We calculated the band gap and lattice parameter a of 13 crystals of space group Fm-3m that contain oxygen with PBEsol in VASP. The results are collected in the table below. The mean atomic mass in the table is not a result of the calculations. It follows directly from the chemical formula.

```
crystal,band gap (eV),mean atomic mass (u),a (Å)
CuW2O6,0.00,58.6,7.666
RbLaV2O6,0.00,42.2,7.668
AlRuBi2O6,0.00,64.2,7.687
BaLaFe2O6,0.00,48.4,7.711
K2TaVO6,0.66,40.6,7.772
Ca2CuWO6,0.00,42.4,7.784
KLaTa2O6,0.00,63.6,8.019
Ca2HfSnO6,3.68,47.3,8.081
Sr2ZrNbO6,0.00,45.5,8.150
Ba2NbInO6,3.63,57.8,8.268
Ba2TaInO6,4.27,66.6,8.276
Ba2NaReO6,1.85,58.0,8.291
Ba2HfPbO6,2.34,75.6,8.414
```

The table shows a tendency for the lattice parameter a to increase with the band gap. Some crystals do not fit this tendency. The tendency does not hold for K2TaVO6 and Sr2ZrNbO6. For K2TaVO6, the band gap is 0.66 eV and the lattice parameter a is 7.772 Å. For Sr2ZrNbO6, they are 0.00 eV and 8.150 Å. So K2TaVO6 has the larger band gap but the smaller lattice parameter a.

Ba2HfPbO6 has the largest lattice parameter a, 8.414 Å. CuW2O6 has the smallest, 7.666 Å. If we take the 5 crystals that contain barium, their average lattice parameter a is 8.192 Å. The remaining crystals average 7.853 Å.